None of the numbers below were measured. The lattice parameter a, shear modulus and longitudinal speed of sound of these 8 crystals with the fluorite structure were calculated with PET-OMAD-S in UPET.

| crystal | a (Å) | shear modulus (GPa) | longitudinal speed of sound (km/s) |
|---|---|---|---|
| NiCu2 | 5.397 | 5.1 | 4.2 |
| CaH2 | 5.348 | 33.0 | 7.0 |
| CdF2 | 5.390 | 28.4 | 4.7 |
| BaH2 | 6.238 | 19.4 | 3.9 |
| SrH2 | 5.785 | 22.4 | 4.6 |
| PtSn2 | 6.449 | 14.3 | 3.2 |
| LuH2 | 4.970 | 98.3 | 5.0 |
| VH2 | 4.162 | 43.0 | 6.8 |

- The lattice parameter a generally moves against the longitudinal speed of sound. Crystals with a higher longitudinal speed of sound mostly show a smaller lattice parameter a, even if not all of them do.
- Compare CaH2 with LuH2. CaH2 has a higher longitudinal speed of sound, 7.0 km/s against 5.0 km/s, and still its lattice parameter a, at 5.348 Å, is larger than that of LuH2, at 4.970 Å.
- Down the group, the longitudinal speed of sound drops steadily: CaH2 7.0 km/s, SrH2 4.6 km/s, BaH2 3.9 km/s.
- On average, the longitudinal speed of sound is 5.5 km/s for the 5 crystals that contain hydrogen and 4.0 km/s for the others.
- No crystal in the table exceeds the longitudinal speed of sound of CaH2, at 7.0 km/s, and none falls below that of PtSn2, at 3.2 km/s.